**Films that contain tantalum: density of states near the Fermi level and work function**

Here are 12 films that contain tantalum, each with its density of states near the Fermi level and work function as calculated with vdW-DF2 in SIESTA. Relaxation of the structures was done separately, with PBEsol.

\begin{tabular}{lrrrr}
\hline
crystal & crystal structure & film & DOS within 0.2 eV of the Fermi level (states/eV per atom) & work function (eV) \\
\hline
TaMoC2(100) & Imm2 & 7.4 Å & 0.7 & 4.00 \\
TiTa2Si6(001) & C222 & 13.1 Å & 0.6 & 4.04 \\
Sc2Hf4Ta9(001) & – & 9 Å, Sc at the surface & 1.1 & 2.84 \\
TaNbIr2(101) & – & 9 Å, Ta at the surface & 0.8 & 4.42 \\
TaWN2(11-20) & P3m1 & 9.1 Å & 0.4 & 4.22 \\
Hf4Ti2Ta9(001) & – & 9 Å, Ti at the surface & 1.3 & 3.29 \\
Zr2Hf4Ta9(001) & – & 9 Å, Zr at the surface & 1.2 & 3.07 \\
TaSi2(0001) & P6\_422 & 13.1 Å & 0.6 & 4.18 \\
TaNb4O5(110) & – & 10 Å, Ta at the surface & 0.6 & 3.42 \\
TiTa2(0001) & P-3m1 & 8.5 Å & 1.6 & 3.39 \\
Hf2Ta3(001) & – & 9 Å, Hf at the surface & 1.2 & 3.20 \\
TaTeS(001) & I-4m2 & 5.2 Å & 0.5 & 4.92 \\
\hline
\end{tabular}

Ordering the crystals by rising density of states near the Fermi level puts them roughly in order of falling work function. TiTa2(0001) and Sc2Hf4Ta9(001) are an exception. TiTa2(0001) has a higher density of states near the Fermi level than Sc2Hf4Ta9(001) (1.6 states/eV per atom and 1.1 states/eV per atom), but a larger work function (3.39 eV and 2.84 eV). Another exception is TaNbIr2(101) compared with TiTa2Si6(001). Its density of states near the Fermi level is higher, 0.8 states/eV per atom against 0.6 states/eV per atom. Its work function, at 4.42 eV, is nonetheless larger than that of TiTa2Si6(001), at 4.04 eV.